The following values of the density of states near the Fermi level, distance to the site's neighbours and substitution energy refer to 8 point defects in crystals that contain silicon and were obtained from LDA calculations performed with GPAW 26.7.0.

```
crystal,crystal structure,defect,DOS within 0.4 eV of the Fermi level (states/eV per atom),mean distance to neighbours (Å),substitution energy (eV)
Y2Ti2SiGe,P4mm,"Al-doped, cell of 24 atoms",1.1,2.873,1.8
WSi2,I4/mmm,"As-doped, cell of 27 atoms",0.2,2.632,1.3
Ta2Si,I4/mcm,"As-doped, cell of 24 atoms",0.6,2.616,0.8
WMoSi3Ge,P4mm,"Re-doped, cell of 24 atoms",0.2,2.608,0.6
Hf3Si3P8,Imm2,"Zr-doped, cell of 28 atoms",0.4,2.599,-0.1
SiGe7,R3,"As-doped, cell of 32 atoms",0.2,2.503,0.1
NiSi2,fluorite,"Co-doped, cell of 24 atoms",0.2,2.286,-0.8
NbSiC2,P6_3mc,"Sc-doped, cell of 32 atoms",0.3,2.127,-0.7
```

Of all entries, the substitution energy is highest for Al-doped Y2Ti2SiGe and lowest for Co-doped NiSi2, the values being 1.8 eV and -0.8 eV respectively. Crystals with a larger distance to the site's neighbours tend, on the whole, to have a higher substitution energy as well. One departure from this pattern concerns Zr-doped Hf3Si3P8 and As-doped SiGe7. The distance to the site's neighbours of Zr-doped Hf3Si3P8 is larger (2.599 Å against 2.503 Å), while its substitution energy is lower (-0.1 eV against 0.1 eV). The defect energies are for neutral defects, with atoms exchanged with the pure elements.